### Computed density of states near the Fermi level, density, lattice parameter a and Fermi velocity for crystals of space group F-43m

The density of states near the Fermi level, density, lattice parameter a and Fermi velocity in this table rest on calculations with revTPSS in VASP and cover 9 crystals of space group F-43m.

```
crystal  DOS within 0.2 eV of the Fermi level (states/eV per atom)  density (g/cm³)  a (Å)  mean Fermi velocity (×10⁵ m/s)
Li2InAg                                                      0.315              5.8  6.473                           10.50
Fe2CoSi                                                      0.342              7.8  5.541                            4.58
Li2InAu                                                      0.299              8.2  6.425                           10.82
Li2InPt                                                      0.344              8.7  6.286                            9.11
GaFe2Co                                                      0.822              8.9  5.644                            2.69
Fe2CoGe                                                      0.444              9.0  5.642                            3.97
Fe2CoSn                                                      0.682              9.4  5.893                            3.33
Ag2HgGe                                                      0.425             11.0  6.665                            8.34
Fe2CoPb                                                      0.804             11.6  6.003                            3.11
```

The density of states near the Fermi level ranges from 0.299 states/eV per atom for Li2InAu to 0.822 states/eV per atom for GaFe2Co. The density of states near the Fermi level and the Fermi velocity mostly run in opposite directions: a higher density of states near the Fermi level usually comes with a lower Fermi velocity. One exception involves Li2InPt and Fe2CoSi. The density of states near the Fermi level of Li2InPt (0.344 states/eV per atom) exceeds that of Fe2CoSi (0.342 states/eV per atom), while its Fermi velocity (9.11 ×10⁵ m/s) is higher than that of Fe2CoSi (4.58 ×10⁵ m/s). In the series Fe2CoSi 0.342 states/eV per atom, Fe2CoGe 0.444 states/eV per atom, Fe2CoSn 0.682 states/eV per atom, Fe2CoPb 0.804 states/eV per atom, one element moves down its group of the periodic table, and the density of states near the Fermi level rises at each step. Fe2CoSi and Li2InPt have nearly the same density of states near the Fermi level (0.342 states/eV per atom and 0.344 states/eV per atom) but clearly different Fermi velocities (4.58 ×10⁵ m/s and 9.11 ×10⁵ m/s). The mean density of states near the Fermi level is 0.619 states/eV per atom for the 5 crystals that contain iron and 0.346 states/eV per atom for all other entries.